Volume per atom and formation energy of crystals of space group C2/m from calculation

Calculations with PBEsol in the unnamed plane-wave code provided the volume per atom and formation energy of the 15 crystals of space group C2/m listed here. Mean atomic masses are obtained from the chemical formula, not from the calculations.

| crystal | volume per atom (Å³) | formation energy (eV/atom) | mean atomic mass (u) |
|---|---|---|---|
| Sr4TiSnO8 | 14.0 | -2.813 | 46.07 |
| Na4AlGaNi2F14 | 12.0 | -2.613 | 26.00 |
| Ca2Ge3O8 | 11.6 | -2.268 | 32.77 |
| ScAlN2 | 9.8 | -1.601 | 24.99 |
| Ti2NiSe2S2 | 16.2 | -1.138 | 53.78 |
| CeYAg2Se4 | 23.4 | -1.102 | 95.08 |
| RbAuI3 | 39.1 | -0.850 | 132.63 |
| Sr2CaMgCu4P4 | 18.2 | -0.757 | 51.48 |
| CdSn5S6 | 23.2 | -0.472 | 74.86 |
| Pd3PtSi8 | 15.6 | -0.363 | 61.59 |
| TaNb4Ru5 | 15.5 | -0.278 | 105.79 |
| HfW2SnTe8 | 28.6 | -0.142 | 140.47 |
| NiCuAg2Sn4 | 19.8 | -0.101 | 101.60 |
| Fe3Ni8Pt | 11.1 | -0.094 | 69.35 |
| HfSe4C | 24.1 | -0.049 | 84.40 |

In general, the mean atomic mass is higher where the formation energy is higher. Fe3Ni8Pt and RbAuI3 run against this tendency. The formation energy is -0.094 eV/atom for Fe3Ni8Pt and -0.850 eV/atom for RbAuI3, but the mean atomic mass of Fe3Ni8Pt, 69.35 u, is lower than that of RbAuI3, 132.63 u. The comparison of Pd3PtSi8 with CeYAg2Se4 likewise departs from the trend: with a higher formation energy of -0.363 eV/atom against -1.102 eV/atom, Pd3PtSi8 still has a lower mean atomic mass, 61.59 u compared with 95.08 u. The formation energy ranges from -2.813 eV/atom for Sr4TiSnO8 to -0.049 eV/atom for HfSe4C.